### Point defects in crystals that contain zirconium compared by defect formation energy and gap between filled and empty levels

Here are 12 point defects in crystals that contain zirconium, each with its defect formation energy and gap between filled and empty levels as calculated by r2SCAN. The calculations were run in VASP 6.6.1.

| crystal | crystal structure | defect | defect formation energy (eV) | gap between filled and empty levels (eV) |
|---|---|---|---|---|
| Zr2HfS6 | P-3m1 | S vacancy (next to 3 S and 4 Zr), cell of 35 atoms | -0.26 | 0.00 |
| ZrPdSn | half-Heusler | Pd interstitial, cell of 25 atoms | 0.28 | 0.03 |
| Zr4BrN4Cl3 | – | Br-on-Cl antisite (site 2 of 2), sheet, cell of 36 atoms | 0.40 | 2.24 |
| ZrHf2Ni4Sb4 | I-42m | Ni vacancy, cell of 32 atoms | 1.39 | 0.53 |
| ZrSiC2 | R3m | Si interstitial, cell of 65 atoms | 1.61 | 0.00 |
| ZrSeS | – | S vacancy, sheet, cell of 35 atoms | 3.32 | 0.00 |
| ZrSn3O8 | Immm | O vacancy (site 3 of 3), cell of 23 atoms | 4.75 | 1.54 |
| Zr3TiO8 | I-42m | O vacancy (4-fold site), cell of 23 atoms | 6.00 | 0.85 |
| ZrCoBi | half-Heusler | Bi-on-Co antisite, cell of 24 atoms | 7.28 | 0.00 |
| BaZrS3 | Pnma | Zr vacancy, cell of 39 atoms | 7.66 | 1.19 |
| NaLaZr2O6 | Imm2 | Na-on-La antisite, cell of 40 atoms | 8.70 | 0.00 |
| Ba2ZrSnO6 | P4/mmm | Sn interstitial, cell of 31 atoms | 9.62 | 2.60 |

The defect formation energy ranges from -0.26 eV for the S vacancy in Zr2HfS6 up to 9.62 eV for the Sn interstitial in Ba2ZrSnO6. Knowing the defect formation energy of a crystal here tells us little about its gap between filled and empty levels. The 4 crystals that contain oxygen have a mean defect formation energy of 7.27 eV, while the rest average 2.71 eV. These defects carry no charge, and their energies are calculated for atoms exchanged with the pure elements.